Here are 7 crystals that contain tantalum with their volume per atom and minimum direct gap. Every value was computed with LAK, and the runs were done in VASP 6.6.1.

| crystal | structure | volume per atom (Å³) | minimum direct gap (eV) |
|---|---|---|---|
| TaTlO3 | Fd-3m | 15.6 | 1.5 |
| KTaO3 | Fd-3m | 15.1 | 3.9 |
| Ba2TaInO6 | Fm-3m | 14.7 | 4.9 |
| ScTaSn2O6 | Fm-3m | 13.7 | 2.5 |
| TaCuN2 | R-3m | 12.8 | 1.2 |
| Li2TaNbO6 | Fm-3m | 12.4 | 2.6 |
| Ta2O5 | C2/c | 12.2 | 4.0 |

In this table, the volume per atom and the minimum direct gap show no clear relation to each other. The largest volume per atom belongs to TaTlO3 and the smallest volume per atom to Ta2O5, with 15.6 Å³ and 12.2 Å³ respectively.